# On the electron affinity, band gap and ionisation energy of films that contain caesium

We calculated the electron affinity, band gap and ionisation energy of 6 films that contain caesium with SCAN, using VASP, and the results are given below. Structural relaxation had been done separately, with r2SCAN.

```
crystal	crystal structure	film	electron affinity (eV)	band gap (eV)	ionisation energy (eV)
Cs3HF2(001)	Immm	19.2 Å	0.30	2.70	3.00
CsCl(110)	CsCl type	14.1 Å	0.55	5.14	5.69
Cs2O(11-20)	R-3m	4.1 Å	0.94	1.03	1.98
CsCrS2(11-20)	R-3m	7.3 Å	2.37	0.87	3.25
Cs2SeBr6(111)	Fm-3m	18.5 Å	4.26	2.19	6.45
Cs2TeI6(111)	Fm-3m	13.4 Å	4.27	1.74	6.00
```

A higher ionisation energy tended to go with a larger electron affinity. Cs3HF2(001) and Cs2O(11-20) went against this. Cs3HF2(001) had the higher ionisation energy, 3.00 eV against 1.98 eV, but its electron affinity, 0.30 eV, was smaller than the 0.94 eV of Cs2O(11-20). Of all entries, the ionisation energy was highest for Cs2SeBr6(111) (6.45 eV) and lowest for Cs2O(11-20) (1.98 eV).